The table below lists the Fermi velocity and density of states near the Fermi level of 10 crystals of space group Fmmm, calculated with PBEsol in FLEUR. The crystal structures had been relaxed with PBE before these calculations. The mean atomic mass is taken from the formula of each crystal, not from the calculations.

```
crystal  mean atomic mass (u)  mean Fermi velocity (×10⁵ m/s)  DOS within 0.2 eV of the Fermi level (states/eV per atom)
Fe2Pd                   72.70                             3.3                                                       0.87
Fe2Co                   56.87                             3.8                                                       0.69
TiMo2                   79.92                             4.5                                                       1.06
Ta2Mo                  152.62                             5.5                                                       0.91
WMo2                   125.25                             7.1                                                       0.58
W2Mo                   154.54                             7.2                                                       0.52
TaMo2                  124.28                             7.5                                                       0.52
TaW2                   182.88                             7.6                                                       0.46
NbMo2                   94.94                             7.8                                                       0.54
GeSn                    95.67                             9.1                                                       0.38
```

At 9.1 ×10⁵ m/s, the Fermi velocity of GeSn is the highest listed here. The lowest value, 3.3 ×10⁵ m/s, is that of Fe2Pd. As a rule, though with some exceptions, the crystals with the higher Fermi velocities have the lower densities of states near the Fermi level. For TiMo2 (Fermi velocity 4.5 ×10⁵ m/s, density of states near the Fermi level 1.06 states/eV per atom) and Fe2Pd (Fermi velocity 3.3 ×10⁵ m/s, density of states near the Fermi level 0.87 states/eV per atom), the tendency fails: the higher Fermi velocity belongs to TiMo2, yet its density of states near the Fermi level is higher.